Calculated change in volume per atom and density of states near the Fermi level of point defects in crystals that contain silicon

I used VASP with LAK to calculate the change in volume per atom and density of states near the Fermi level for 8 point defects in crystals that contain silicon. The table gives the values I obtained.

```
crystal,crystal structure,defect,change in volume (%),DOS within 0.4 eV of the Fermi level (states/eV per atom)
W3Si5Ge,Fmm2,"Bi-doped, cell of 27 atoms",4.1,0.14
Si4GeSn3,P2,25% Bi,12.6,0.20
PdPtIr2Si4,Pm,25% In,10.6,0.23
Pt3IrSi3Ge,Pm,8.33% Ga,1.1,0.25
CoNi3Si8,Pmmm,"Zn-doped, cell of 24 atoms",3.9,0.28
PdPt3Si3Ge,Pm,"16.7% As, +1.5% biaxial strain in the (100) plane",1.9,0.29
LaSi,Cmcm,6.25% Zr,-2.0,0.64
YTiSi,P4/nmm,25% V,-1.6,0.87
```

I found the highest density of states near the Fermi level for YTiSi with 25% V, at 0.87 states/eV per atom, while the lowest belongs to Bi-doped W3Si5Ge, at 0.14 states/eV per atom. Crystals with a larger change in volume per atom mostly have a lower density of states near the Fermi level, though this is a tendency and not a strict rule. For Si4GeSn3 with 25% Bi and Bi-doped W3Si5Ge, the relation is reversed. The change in volume per atom of Si4GeSn3 with 25% Bi is larger (12.6 % against 4.1 %), but its density of states near the Fermi level is higher (0.20 states/eV per atom against 0.14 states/eV per atom). If I only take the 4 crystals that contain germanium, the mean density of states near the Fermi level is 0.22 states/eV per atom. The other crystals give a mean of 0.51 states/eV per atom.